### Calculated Debye temperature and maximum zone-centre phonon frequency without LO shift of crystals that contain copper

For 9 crystals that contain copper, the table gives the Debye temperature and maximum zone-centre phonon frequency without LO shift as calculated with PET-OMat-S in UPET.

```
crystal	elastic Debye temperature (K)	max. phonon at Γ, no LO shift (cm⁻¹)
InCuSnBi (P3m1)	119.15	134.03
Cu3Bi (Pmmn)	223.95	213.78
Cu3Ag (Pmmn)	251.59	216.96
Cu5Ir3 (Cmm2)	310.85	231.30
Zn2NiCu (Pmmm)	319.12	234.06
ZnCuSeS (P3m1)	257.58	283.58
Al4NiCu3 (Pmmm)	324.96	326.92
Al2Ni5Cu (I4/mmm)	492.71	341.59
MgCu3O4 (Pm)	312.76	550.77
```

Where the Debye temperature is higher, the maximum zone-centre phonon frequency without LO shift is mostly higher as well. One exception is Al4NiCu3, whose Debye temperature (324.96 K) is higher than that of MgCu3O4 (312.76 K) while its maximum zone-centre phonon frequency without LO shift (326.92 cm⁻¹) is lower than that of MgCu3O4 (550.77 cm⁻¹). Cu5Ir3 and MgCu3O4 have nearly the same Debye temperature (310.85 K and 312.76 K) but clearly different values of maximum zone-centre phonon frequency without LO shift (231.30 cm⁻¹ and 550.77 cm⁻¹).